The following table holds results for 13 crystals that contain silicon, namely their formation energies. These were computed with PBEsol in CP2K. The mean atomic mass follows from the formula of each crystal, so it is known before any calculation is run.

\begin{tabular}{lrrr}
\hline
crystal & structure & mean atomic mass (u) & formation energy (eV/atom) \\
\hline
ZrHfSi2O8 & I-4m2 & 37.8 & -3.218 \\
SiGeO4 & I4\_1md & 27.5 & -2.142 \\
SiGeN2O & P2\_1 & 28.9 & -1.104 \\
HfSi3GeSnN8 & Pm & 40.4 & -0.747 \\
NiRuSi2 & Pmn2\_1 & 54.0 & -0.615 \\
Co2NiRuSi8 & C2/m & 41.9 & -0.450 \\
TiTaSi2 & Pmm2 & 71.2 & -0.444 \\
Co3Pd3Si2Ge & P-6 & 69.4 & -0.404 \\
Ni5PtSi4Ge2 & Pm & 62.2 & -0.404 \\
Co2Si3 & P-4c2 & 40.4 & -0.339 \\
Ga3Ir4Si & Im-3m & 125.8 & -0.314 \\
Ir8SiGe3 & Pmm2 & 148.6 & -0.039 \\
ZnSiSbAs & I2\_12\_12\_1 & 72.5 & 0.002 \\
\hline
\end{tabular}

The formation energy ranges from −3.218 eV/atom for ZrHfSi2O8 to 0.002 eV/atom for ZnSiSbAs. The formation energy mostly follows the mean atomic mass, so that a higher mean atomic mass tends to come with a higher formation energy. One exception is TiTaSi2 compared with Co2Si3: its mean atomic mass is higher, 71.2 u against 40.4 u, but its formation energy of −0.444 eV/atom is lower than the −0.339 eV/atom of Co2Si3. Among the crystals, 3 contain oxygen. Their mean formation energy is −2.155 eV/atom, compared with −0.375 eV/atom for the remaining ones.